# Computed mean nearest-neighbour distance, bulk modulus, formation energy and Young's modulus across crystals that contain scandium

Calculations with MACE-MPA-0 in MACE give the mean nearest-neighbour distance, bulk modulus, formation energy and Young's modulus shown here. The set holds 12 crystals that contain scandium.

| crystal | mean nearest-neighbour distance (Å) | bulk modulus (GPa) | formation energy (eV/atom) | Young's modulus (GPa) |
|---|---|---|---|---|
| Sc4AlInN6 (Cm) | 2.1993 | 202.0 | −1.414 | 332 |
| ScAl3Ga2N6 (Cm) | 1.9245 | 162.9 | −1.173 | 232 |
| ScAlGa2O6 (R-3) | 1.9388 | 162.2 | −2.626 | 230 |
| ScNiSb (half-Heusler) | 2.6455 | 119.5 | −0.906 | 168 |
| LaSc2GaO6 (R3) | 2.0652 | 145.0 | −3.204 | 163 |
| ScAgSi (P-62m) | 2.6880 | 98.5 | −0.534 | 154 |
| Sr2ScNbO6 (Amm2) | 2.1153 | 123.0 | −3.187 | 152 |
| ScGa11Ge6O30 (P1) | 1.8416 | 143.1 | −1.990 | 151 |
| ScInO3 (cubic perovskite) | 2.2165 | 120.8 | −2.002 | 128 |
| ScZr3GaIn (P3m1) | 2.9076 | 93.3 | −0.329 | 118 |
| LaScO3 (P2/m) | 2.2022 | 103.1 | −3.516 | 113 |
| Sc2GaInSe6 (P-6m2) | 2.6511 | 55.1 | −0.939 | 36 |

Of all the crystals here, ScZr3GaIn has the largest mean nearest-neighbour distance. Its value is 2.9076 Å. The smallest mean nearest-neighbour distance is that of ScGa11Ge6O30, 1.8416 Å. Look at bulk modulus and mean nearest-neighbour distance side by side. A higher bulk modulus usually comes with a smaller mean nearest-neighbour distance. Sc4AlInN6 goes against this. Its bulk modulus is higher than that of ScGa11Ge6O30, 202.0 GPa against 143.1 GPa. Yet its mean nearest-neighbour distance is larger: 2.1993 Å against 1.8416 Å.